**Values of formation energy, density and volume per atom in a set of crystals that contain oxygen**

All entries in the table come from PBEsol calculations in GPAW 26.7.0 and give the formation energy, density and volume per atom of 11 crystals that contain oxygen.

```
crystal,structure,formation energy (eV/atom),density (g/cm³),volume per atom (Å³)
MgSeO4,Cmcm,-1.46,3.79,12.22
Ba2TaAlO6,P4/mmm,-3.03,7.50,12.82
ScAl2GaO6,P-3m1,-2.88,4.38,10.04
Bi2O3,R-3c,-1.22,9.76,15.85
SrCaRu2O6,Fm-3m,-1.80,6.02,11.74
LuNbPb2O6,P4/mmm,-2.21,9.16,14.11
Sr2CuTeO6,I4/m,-1.89,6.16,12.47
Ba2HfNbO6,P4/mmm,-3.16,7.61,14.01
LuTaGe2O6,P4/mmm,-1.90,7.31,13.57
Cd4SiGeO8,P3m1,-1.55,5.98,13.46
GaInO3,cubic perovskite,-1.12,6.81,11.35
```

Across the table, a higher density and a larger volume per atom generally occur together. The trend does not hold for GaInO3 and Cd4SiGeO8, among others: GaInO3 has the higher density of the two (6.81 g/cm³ against 5.98 g/cm³) but a smaller volume per atom (11.35 Å³ against 13.46 Å³). The relation used here is density = mean atomic mass / volume per atom. Mass in u and volume in Å³ give g/cm³ after multiplication by 1.6605. ScAl2GaO6 sits at the bottom of the volume per atom range with 10.04 Å³, and Bi2O3 at the top with 15.85 Å³.